**Data for crystals of two elements: minimum direct gaps**

I used Quantum ESPRESSO with PBE to calculate the minimum direct gaps of 11 crystals of two elements. The table collects the results. Before the calculations, the crystal structures had been relaxed with r2SCAN. The column with the mean atomic mass is taken from the formula, not from the calculations.

```
crystal           mean atomic mass (u)  minimum direct gap (eV)
SiO2 (P4_12_12)                   20.0                     5.74
HfO2 (P2_1/c)                     70.2                     4.28
HfO2 (rutile)                     70.2                     4.11
Si3N4 (Fd-3m)                     20.0                     3.47
AgCl (rock salt)                  71.7                     3.00
SbO2 (C2/c)                       51.3                     2.41
Ge3N4 (P6_3/m)                    39.1                     2.20
WO3 (P2_1/c)                      58.0                     1.65
SnO2 (Pccn)                       50.2                     0.63
Y2O3 (P4_2/mcm)                   45.2                     0.60
Si3Ge (Cmcm)                      39.2                     0.54
```

I see no clear relation between the mean atomic mass and the minimum direct gap in this table. In this table the largest minimum direct gap belongs to SiO2, with 5.74 eV, and the smallest minimum direct gap to Si3Ge, with 0.54 eV.